For 10 crystals that contain beryllium, we calculated the maximum atomic spin moment, band gap on the k-point mesh and formation energy with PBE+U, using VASP, and collect the results in the following table. Zero stands for any gap under 0.1 eV. The mean atomic mass is given for reference. It depends only on the formula and was not computed.

<table>
<tr><th>crystal</th><th>max. spin moment of an atom (μB)</th><th>mean atomic mass (u)</th><th>gap on the k-point mesh (eV)</th><th>formation energy (eV/atom)</th></tr>
<tr><td>CsBe3NiF9 (P-6c2)</td><td>1.9</td><td>27.83</td><td>6.3</td><td>-3.271</td></tr>
<tr><td>CrBe2O4 (Pbam)</td><td>2.1</td><td>19.15</td><td>1.1</td><td>-2.465</td></tr>
<tr><td>CsCrBeF6 (P2_1/m)</td><td>2.9</td><td>34.21</td><td>3.3</td><td>-3.181</td></tr>
<tr><td>NaBe3FeF9 (P-6c2)</td><td>3.8</td><td>19.78</td><td>4.3</td><td>-3.287</td></tr>
<tr><td>BeFe5O8 (F-43m)</td><td>4.2</td><td>29.73</td><td>0.6</td><td>-1.786</td></tr>
<tr><td>EuBe4Co4 (P4_2/nmc)</td><td>6.7</td><td>47.08</td><td>0.0</td><td>0.002</td></tr>
<tr><td>Rb2EuBe2F8 (R-3m)</td><td>6.7</td><td>37.92</td><td>3.1</td><td>-3.572</td></tr>
<tr><td>KGdBeF6 (P2_1/m)</td><td>6.8</td><td>35.48</td><td>7.2</td><td>-3.879</td></tr>
<tr><td>GdZn12Be (Fm-3c)</td><td>7.0</td><td>67.92</td><td>0.0</td><td>-0.152</td></tr>
<tr><td>Gd5Be2Ru3 (I2_13)</td><td>7.0</td><td>110.75</td><td>0.0</td><td>-0.181</td></tr>
</table>

For the 3 crystals that contain gadolinium, the mean maximum atomic spin moment comes to 6.9 μB. The other crystals give a mean of 4.0 μB. In most cases, a higher mean atomic mass goes together with a larger maximum atomic spin moment. A comparison of EuBe4Co4 with KGdBeF6 runs against this tendency: EuBe4Co4 has a higher mean atomic mass (47.08 u against 35.48 u), and yet its maximum atomic spin moment, 6.7 μB, is smaller than the 6.8 μB of KGdBeF6.